### Comparing maximum zone-centre phonon frequency without LO shift, refractive index, band gap and density across crystals that contain tellurium

To get a feel for how such data can be read, we start from a table of 10 crystals that contain tellurium. Their maximum zone-centre phonon frequency without LO shift, refractive index, band gap and density were calculated with PBE in VASP. Band gaps calculated with PBE are usually smaller than the measured ones. With PBE, the calculated volumes are usually a bit larger than the measured ones, and the densities are therefore slightly low.

```json
[
  {"crystal": "Ba2CaTeO6 (I4/m)", "max. phonon at Γ, no LO shift (cm⁻¹)": 701.5, "long-wavelength refractive index": 1.986, "band gap (eV)": 3.08, "density (g/cm³)": 5.843},
  {"crystal": "NaYbTe2 (R-3m)", "max. phonon at Γ, no LO shift (cm⁻¹)": 155.6, "long-wavelength refractive index": 2.708, "band gap (eV)": 1.26, "density (g/cm³)": 5.993},
  {"crystal": "Al2CdTe4 (I-4)", "max. phonon at Γ, no LO shift (cm⁻¹)": 313.6, "long-wavelength refractive index": 2.826, "band gap (eV)": 1.62, "density (g/cm³)": 4.758},
  {"crystal": "Rb2TeCl6 (Fm-3m)", "max. phonon at Γ, no LO shift (cm⁻¹)": 276.7, "long-wavelength refractive index": 1.759, "band gap (eV)": 2.65, "density (g/cm³)": 2.897},
  {"crystal": "LiTeH (Pmc2_1)", "max. phonon at Γ, no LO shift (cm⁻¹)": 2056.8, "long-wavelength refractive index": 1.990, "band gap (eV)": 2.10, "density (g/cm³)": 3.164},
  {"crystal": "Mg4Te3Se (P3m1)", "max. phonon at Γ, no LO shift (cm⁻¹)": 294.0, "long-wavelength refractive index": 2.310, "band gap (eV)": 1.95, "density (g/cm³)": 3.575},
  {"crystal": "Y2TeS2 (I4_1md)", "max. phonon at Γ, no LO shift (cm⁻¹)": 314.3, "long-wavelength refractive index": 2.166, "band gap (eV)": 1.86, "density (g/cm³)": 3.120},
  {"crystal": "CaTe (rock salt)", "max. phonon at Γ, no LO shift (cm⁻¹)": 150.2, "long-wavelength refractive index": 2.567, "band gap (eV)": 1.56, "density (g/cm³)": 4.251},
  {"crystal": "MgZnTe2 (P-4m2)", "max. phonon at Γ, no LO shift (cm⁻¹)": 263.3, "long-wavelength refractive index": 2.659, "band gap (eV)": 1.48, "density (g/cm³)": 4.480},
  {"crystal": "MgPbTeSe (P3m1)", "max. phonon at Γ, no LO shift (cm⁻¹)": 257.5, "long-wavelength refractive index": 2.617, "band gap (eV)": 0.86, "density (g/cm³)": 4.837}
]
```

Reading down the column, we find that the maximum zone-centre phonon frequency without LO shift is highest for LiTeH, at 2056.8 cm⁻¹, and lowest for CaTe, at 150.2 cm⁻¹. The maximum zone-centre phonon frequency without LO shift and the band gap generally go up together here: where the maximum zone-centre phonon frequency without LO shift is higher, the band gap is usually larger too. We should not expect the rule to hold for every pair. For Y2TeS2 and Rb2TeCl6, the maximum zone-centre phonon frequency without LO shift values are 314.3 cm⁻¹ and 276.7 cm⁻¹, so Y2TeS2 has the higher one, but the band gap values are 1.86 eV and 2.65 eV, and the band gap of Y2TeS2 is smaller. The tendency also fails for MgPbTeSe compared with CaTe. Here MgPbTeSe is the crystal with the higher maximum zone-centre phonon frequency without LO shift (257.5 cm⁻¹ versus 150.2 cm⁻¹), and still its band gap is smaller, since it comes to 0.86 eV, whereas CaTe has 1.56 eV.